For 8 crystals of space group P6_3mc we compute the mean nearest-neighbour distance and band gap with rev-vdW-DF2 in VASP 6.6.1. The table gives the values.

```
crystal,mean nearest-neighbour distance (Å),band gap (eV)
ZrS2,2.5658,0.9
ZnPbSeS,2.5306,0.6
MoTeS,2.5292,0.5
WS2,2.4301,0.0
BePbSeS,2.3812,0.3
VS2,2.3424,0.0
MoN,2.1472,0.0
NbSiC2,1.9618,0.0
```

The table shows a tendency for the band gap to increase with the mean nearest-neighbour distance. WS2 departs from this tendency. Its mean nearest-neighbour distance is larger than that of BePbSeS (2.4301 Å against 2.3812 Å), but its band gap is smaller (0.0 eV against 0.3 eV).